For 16 crystals that contain strontium, the formation energy, volume per atom and maximum zone-centre phonon frequency without LO shift were calculated with SevenNet-0 in SevenNet 0.13.0 and are given in the table.

| crystal | formation energy (eV/atom) | volume per atom (Å³) | max. phonon at Γ, no LO shift (cm⁻¹) |
|---|---|---|---|
| SrSn3Te4 (Pm-3m) | −0.65 | 35.25 | 121 |
| SrBi2Se6 (P-31m) | −0.50 | 32.74 | 154 |
| SrVBi2 (I4/mmm) | −0.24 | 29.93 | 175 |
| SrFe2Bi2 (I4/mmm) | −0.04 | 24.07 | 168 |
| SrCaPd8Sn4 (I422) | −0.69 | 20.45 | 187 |
| SrCaNi4As4 (C2/m) | −0.68 | 17.24 | 226 |
| Sr2Au3Sb3O8 (R32) | −1.07 | 16.09 | 424 |
| SrPbO3 (cubic perovskite) | −1.64 | 15.79 | 569 |
| Sr2ZrPbO6 (P4/mmm) | −2.43 | 15.22 | 725 |
| Sr2CaZr2O7 (I4mm) | −3.13 | 15.15 | 738 |
| Sr3MgHF7 (Amm2) | −3.29 | 15.12 | 1098 |
| BaSrHf2O6 (Fm-3m) | −3.41 | 14.52 | 809 |
| Sr2ZrTiO6 (Fm-3m) | −3.20 | 13.46 | 816 |
| SrCaRu2O6 (Imm2) | −1.80 | 12.22 | 537 |
| SrZnSi2O6 (C2/c) | −2.64 | 12.13 | 1008 |
| SrAl2SnO6 (I-42m) | −2.46 | 10.68 | 725 |

Of all entries, SrFe2Bi2 has the highest formation energy (−0.04 eV/atom) and BaSrHf2O6 the lowest formation energy (−3.41 eV/atom). The formation energy tends to fall as the maximum zone-centre phonon frequency without LO shift rises across the table. An exception appears when SrVBi2 is compared with SrSn3Te4. With a maximum zone-centre phonon frequency without LO shift of 175 cm⁻¹ against 121 cm⁻¹, SrVBi2 has the higher maximum zone-centre phonon frequency without LO shift, while its formation energy (−0.24 eV/atom) is higher than that of SrSn3Te4 (−0.65 eV/atom). SrZnSi2O6 and BaSrHf2O6 also depart from the tendency. Although SrZnSi2O6 has the higher maximum zone-centre phonon frequency without LO shift of the two (1008 cm⁻¹ against 809 cm⁻¹), its formation energy of −2.64 eV/atom is higher than the −3.41 eV/atom found for BaSrHf2O6. Averaged over the 3 crystals that contain bismuth, the formation energy is −0.26 eV/atom. The remaining crystals average −2.08 eV/atom.